Listed here are the volume per atom, density and minimum direct gap of 9 crystals that contain antimony, each value calculated with r2SCAN+rVV10 in the unnamed code.

| crystal | structure | volume per atom (Å³) | density (g/cm³) | minimum direct gap (eV) |
|---|---|---|---|---|
| Ge2Sb2Te5 | P-3m1 | 29.9 | 6.326 | 0.344 |
| Li2BiSbO6 | R3 | 11.6 | 6.285 | 2.463 |
| Sb2TeSe | P3m1 | 30.1 | 6.205 | 0.180 |
| BSb | zinc blende | 17.9 | 6.138 | 2.908 |
| Sb2As4Te8S | C2/m | 28.9 | 6.106 | 0.430 |
| SnSb2O6 | R3 | 14.5 | 5.825 | 2.529 |
| CuSbS2 | Pnma | 20.5 | 5.041 | 1.042 |
| Ga2GeSb2S7 | P3m1 | 21.1 | 4.458 | 0.866 |
| ScGe2SbS5 | P3m1 | 21.2 | 4.104 | 0.903 |

No crystal here has a minimum direct gap above that of BSb (2.908 eV) or below that of Sb2TeSe (0.180 eV). Where the minimum direct gap is larger, the volume per atom tends to be smaller. The tendency does not hold for BSb and Li2BiSbO6. The minimum direct gap of BSb is larger (2.908 eV against 2.463 eV), but its volume per atom (17.9 Å³) is larger than that of Li2BiSbO6 (11.6 Å³). The 3 crystals that contain tellurium have a mean minimum direct gap of 0.318 eV, the others one of 1.785 eV.